Here we look at 12 crystals of three elements. For each one, the table gives the minimum direct gap and minimum optical phonon frequency, calculated with r2SCAN using VASP.

```
crystal      structure  minimum direct gap (eV)  min. optical phonon at Γ (cm⁻¹)
Si2CO6              C2                      7.3                           135.73
Sr2CaO3          P-3m1                      4.0                           100.97
AlBiO3             R3c                      3.5                            79.72
ScH2F           P4/mmm                      2.7                          −125.10
CaMg2As2         P-3m1                      2.3                           114.82
Si7PbC8          F-43m                      1.9                           137.26
TiCoBi    half-Heusler                      1.7                           205.06
Mg2PCl           P-6m2                      1.7                           120.74
Ga4As3P           Amm2                      1.2                            63.23
Ca3SbN           Pm-3m                      0.7                           112.76
Ag3PO4           P-43n                      0.7                           −35.93
Mg4GeSn         P4/mmm                      0.2                            95.85
```

The crystal with the largest minimum direct gap is Si2CO6 (7.3 eV), and the one with the smallest minimum direct gap is Mg4GeSn (0.2 eV). Sorting the crystals by minimum optical phonon frequency does not bring any order into the minimum direct gap. In this table, the two properties are not clearly related. Looking only at the minimum optical phonon frequency, we could hardly tell Si2CO6 (135.73 cm⁻¹) from Si7PbC8 (137.26 cm⁻¹). Their minimum direct gap, however, is clearly different, with 7.3 eV for Si2CO6 and 1.9 eV for Si7PbC8. If we pick out the 4 crystals that contain oxygen, their mean minimum direct gap comes to 3.9 eV. The others have a mean minimum direct gap of 1.6 eV. In this table, a negative phonon frequency is how an imaginary frequency is written. An imaginary frequency tells us that the structure is not stable in this form.